For this exercise, the minimum direct gap and refractive index of 8 crystals of space group P1 were calculated with PBEsol, using the unnamed plane-wave code, and collected in the table below.

```
crystal        minimum direct gap (eV)  long-wavelength refractive index
ZnBe2Cd3Te6                        1.4                              2.92
Li2ZnGeTe2Se2                      1.5                              2.73
ScAlCu2SeS3                        1.6                              2.91
Si2GeSnO8                          3.2                              1.66
Si2GeN4                            3.7                              2.14
ScGaSiGeO7                         3.9                              1.93
Na2H6SeSO10                        4.0                              1.53
Si3GeO8                            5.0                              1.46
```

The table showed a tendency for the refractive index to be lower in crystals whose minimum direct gap was larger. For ScAlCu2SeS3 compared with Li2ZnGeTe2Se2, the tendency was reversed. The minimum direct gap was 1.6 eV against 1.5 eV, while the refractive index was 2.91 against 2.73, so ScAlCu2SeS3 had the larger minimum direct gap and still the higher refractive index.